# Crystals that contain scandium: calculated minimum direct gap and formation energy

The minimum direct gap and formation energy of 10 crystals that contain scandium are tabulated below. I obtained them from calculations with PBEsol, carried out in VASP. The column with the mean atomic mass comes from the formula alone.

\begin{tabular}{lrrr}
\hline
crystal & mean atomic mass (u) & minimum direct gap (eV) & formation energy (eV/atom) \\
\hline
LaScNb2O8 (I-4) & 41.47 & 3.560 & -3.166 \\
Sc3Al3WO12 (R3) & 31.14 & 3.439 & -3.072 \\
LuScV2O8 (I-4m2) & 37.48 & 2.729 & -3.014 \\
SrSc2TiO6 (P4/mmm) & 32.14 & 0.241 & -2.631 \\
Sc2Ga3In3O12 (R3) & 41.78 & 2.517 & -2.226 \\
K4ScTaCl12 (R-3m) & 44.87 & 1.611 & -1.858 \\
Y6ScBN8 (P2/m) & 43.83 & 0.183 & -1.352 \\
Sc4Al2GaInN8 (P2/m) & 33.15 & 0.773 & -1.273 \\
Sc2CS (P3m1) & 33.50 & 1.274 & -0.876 \\
ScIn2N3 (Immm) & 52.77 & 1.314 & -0.558 \\
\hline
\end{tabular}

No crystal in the table exceeds LaScNb2O8 in minimum direct gap (3.560 eV), and none falls below Y6ScBN8 (0.183 eV). In general, a higher formation energy goes with a smaller minimum direct gap in this set, with some exceptions. I find that ScIn2N3 and SrSc2TiO6 break the tendency. ScIn2N3 has the higher formation energy (-0.558 eV/atom to -2.631 eV/atom), while its minimum direct gap, 1.314 eV, is larger than that of SrSc2TiO6, 0.241 eV. The 5 crystals that contain oxygen have a mean minimum direct gap of 2.497 eV. For the others the mean is 1.031 eV.